Density and volume per atom of crystals of space group Pm

For 8 crystals of space group Pm, the density and volume per atom were calculated with PBE using VASP, and the results are collected below. Unlike the other columns, the mean atomic mass is not computed but simply read off from the formula.

| crystal | density (g/cm³) | volume per atom (Å³) | mean atomic mass (u) |
|---|---|---|---|
| Mg3SnO4 | 4.61 | 11.52 | 32.0 |
| B5P | 1.75 | 13.47 | 14.2 |
| Al3H | 2.19 | 15.50 | 20.5 |
| RuSi6 | 3.84 | 16.67 | 38.5 |
| Al4As3N | 3.67 | 19.58 | 43.3 |
| Ga5InP6 | 4.13 | 21.76 | 54.1 |
| Al3S4I | 2.67 | 26.14 | 42.0 |
| Sn4SeS3 | 5.15 | 26.18 | 81.2 |

In general, where the mean atomic mass is higher, the volume per atom is larger too, with some exceptions. Mg3SnO4 and B5P go against this: Mg3SnO4 has a mean atomic mass of 32.0 u and B5P one of 14.2 u, but the volume per atom is 11.52 Å³ for Mg3SnO4 and 13.47 Å³ for B5P, so that of Mg3SnO4 is smaller. The volume per atom ranges from 11.52 Å³ for Mg3SnO4 up to 26.18 Å³ for Sn4SeS3.

The volumes here come from PBE, which usually makes them slightly too large and the densities slightly too small.